Maximum gap near the Fermi level and maximum atomic spin moment of point defects in crystals that contain nitrogen

The maximum gap near the Fermi level and maximum atomic spin moment of 8 point defects in crystals that contain nitrogen were calculated with optB88-vdW, using VASP 6.6.1, and are collected in the table. The calculations used structures previously relaxed with PBEsol.

```
crystal       crystal structure                                                            defect  max. gap near the Fermi level (eV)  max. spin moment of an atom (μB)
Si3Ge3N8                    P-6                        N vacancy (next to 3 Ge), cell of 27 atoms                                1.60                             0.127
Si2GeN4                      Pm                                         C-doped, cell of 28 atoms                                1.87                             0.365
Sc2GaIn2N5                  R3m                                  N interstitial, cell of 31 atoms                                0.85                             0.202
MgScGaSnN4                   Pm                                        Si-doped, cell of 32 atoms                                0.53                             0.202
CuBC4N4                   P-43m                                        Pb-doped, cell of 40 atoms                                1.88                             0.232
ScAl2GaN4                    Pm  C-doped, +3% biaxial strain in the (010) plane, cell of 32 atoms                                2.02                             0.318
Mg4Si2GeSnN8                 P1                        Mg vacancy (site 2 of 4), cell of 31 atoms                                2.23                             0.314
Ge3N4                     I-43d                                         C-doped, cell of 28 atoms                                0.80                             0.368
```

Sorting the crystals by maximum gap near the Fermi level does not produce any clear ordering in maximum atomic spin moment. The smallest maximum atomic spin moment in the table is that of the N vacancy in Si3Ge3N8 (0.127 μB), and the largest maximum atomic spin moment is that of C-doped Ge3N4 (0.368 μB). For C-doped Si2GeN4 and Pb-doped CuBC4N4, the maximum gap near the Fermi level is almost the same (1.87 eV versus 1.88 eV), whereas the maximum atomic spin moment differs distinctly (0.365 μB versus 0.232 μB).